Calculated gap between filled and empty levels and maximum shift of a host atom for 12 oxygen interstitials (PBE, Quantum ESPRESSO 7.5).

| crystal | crystal structure | defect | gap between filled and empty levels (eV) | max. shift of a host atom (Å) |
|---|---|---|---|---|
| AlF3 | ReO3 type | O interstitial, cell of 33 atoms | 3.673 | 1.84 |
| CaAlF5 | C2/c | O interstitial, cell of 29 atoms | 3.305 | 1.32 |
| CsF | rock salt | O interstitial, cell of 33 atoms | 3.194 | 0.74 |
| CsCaF3 | cubic perovskite | O interstitial, cell of 36 atoms | 3.051 | 0.92 |
| Cs4I3Br | Im-3m | O interstitial, cell of 33 atoms | 2.665 | 0.56 |
| MgZnO2 | R-3m | O interstitial, −1.6% biaxial strain in the (0001) plane, cell of 29 atoms | 2.640 | 0.62 |
| BaTiO3 | Amm2 | O interstitial, cell of 31 atoms | 2.309 | 0.73 |
| HfGeO4 | Cmmm | O interstitial, cell of 25 atoms | 2.232 | 0.71 |
| PbS | rock salt | O interstitial, cell of 33 atoms | 0.382 | 0.54 |
| Bi2SeO2 | I4/mmm | O interstitial, cell of 26 atoms | 0.380 | 0.64 |
| AlIn5N6 | P3m1 | O interstitial, cell of 37 atoms | 0.126 | 0.67 |
| In4As3P | P-43m | O interstitial, cell of 33 atoms | 0.000 | 0.60 |

There is a general tendency here for a larger gap between filled and empty levels to go with a larger maximum shift of a host atom. Against the trend, the O interstitial in Cs4I3Br has a maximum shift of a host atom of 0.56 Å, smaller than the 0.67 Å of the O interstitial in AlIn5N6, even though its gap between filled and empty levels of 2.665 eV is larger than the 0.126 eV of the O interstitial in AlIn5N6.

The same happens with the O interstitial in MgZnO2 against the O interstitial in HfGeO4. The O interstitial in MgZnO2 shows the larger gap between filled and empty levels, 2.640 eV to 2.232 eV, while its maximum shift of a host atom of 0.62 Å is smaller than the 0.71 Å of the O interstitial in HfGeO4. Averaged over the 3 crystals that contain aluminium, the maximum shift of a host atom is 1.28 Å. The remaining crystals average 0.67 Å.